**Table of density and volume per atom for crystals of space group P4/nmm that contain arsenic**

For 7 crystals of space group P4/nmm that contain arsenic, the density and volume per atom given here come from SevenNet-l3i5 calculations run in SevenNet. Values of mean atomic mass come from the chemical formula rather than from the calculations.

| crystal | density (g/cm³) | volume per atom (Å³) | mean atomic mass (u) |
|---|---|---|---|
| LiCoAs | 5.41 | 14.398 | 47 |
| LiFeAs | 5.05 | 15.107 | 46 |
| LiZrSiAs | 4.89 | 17.080 | 50 |
| NaFeAs | 4.79 | 17.770 | 51 |
| TbCuAs2 | 8.15 | 18.962 | 93 |
| SrZnAsF | 5.20 | 19.724 | 62 |
| SrPt2As2 | 10.15 | 20.544 | 126 |

A larger volume per atom generally goes with a higher mean atomic mass across these crystals. Compare LiFeAs with LiCoAs: the volume per atom is 15.107 Å³ against 14.398 Å³, while the mean atomic mass is 46 u against 47 u, so the mean atomic mass of LiFeAs is lower despite its larger volume per atom.